### Calculated band gap and volume per atom in crystals of space group I4/m

Calculations with PBE in CP2K gave band gap and volume per atom for 16 crystals of space group I4/m. The table collects the results.

```
crystal,band gap (eV),volume per atom (Å³)
Ni4Re,0.000,11.50
TiRuPb2O6,0.000,12.64
HfSnPb2O6,2.305,14.18
Ca2LaTaO6,3.409,14.80
Ca2MnPbO6,0.534,12.68
Ca2VBiO6,0.848,13.54
Sr2MgMoO6,2.150,12.86
Ca2TaBiO6,2.679,14.48
Nb4CN4,0.000,11.77
HfPbO3,2.434,17.23
Sr2TiNbO6,0.000,12.92
ZrTiPb2O6,2.074,13.59
Ni4W,0.000,11.70
PbZrO3,2.418,17.91
Ca2NbBiO6,2.168,14.56
Sr2VBiO6,0.854,14.36
```

In the series Ca2VBiO6 0.848 eV, Ca2NbBiO6 2.168 eV, Ca2TaBiO6 2.679 eV, one element moves down a group. The band gap grows with every step. Crystals with a larger band gap mostly have a larger volume per atom as well. The rule has exceptions. The tendency fails for Ca2LaTaO6 and PbZrO3. The band gap is 3.409 eV for Ca2LaTaO6 and 2.418 eV for PbZrO3. The volume per atom is 14.80 Å³ for Ca2LaTaO6 and 17.91 Å³ for PbZrO3, so that of Ca2LaTaO6 is smaller. The mean band gap is 1.683 eV for crystals that contain oxygen. There are 13 of them. The remaining crystals average 0.000 eV.

PBE typically overestimates volumes by a small amount. Densities are correspondingly underestimated.